The table below lists the volume per atom and density I have calculated so far for 14 elemental crystals, using r2SCAN in VASP 6.6.1.

| crystal | volume per atom (Å³) | density (g/cm³) |
|---|---|---|
| Re (fcc) | 14.76 | 20.9 |
| Ni (I4/mmm) | 10.64 | 9.2 |
| Te (Pmma) | 32.36 | 6.5 |
| Si (Cmce) | 16.79 | 2.8 |
| Br (Immm) | 31.57 | 4.2 |
| Bi (P2/m) | 34.29 | 10.1 |
| W (R-3m) | 16.40 | 18.6 |
| Ga (bcc) | 18.30 | 6.3 |
| Rb (fcc) | 95.86 | 1.5 |
| Si (Cmm2) | 20.17 | 2.3 |
| H (fcc) | 2.91 | 0.6 |
| Mg (R-3m) | 22.58 | 1.8 |
| Zr (P6_3/mmc) | 23.58 | 6.4 |
| Cr (hcp) | 11.71 | 7.4 |

The values of volume per atom do not follow the density in any obvious way. Density is the mean atomic mass divided by the volume per atom. With the mass in u and the volume in Å³, multiplying by 1.6605 gives the density in g/cm³.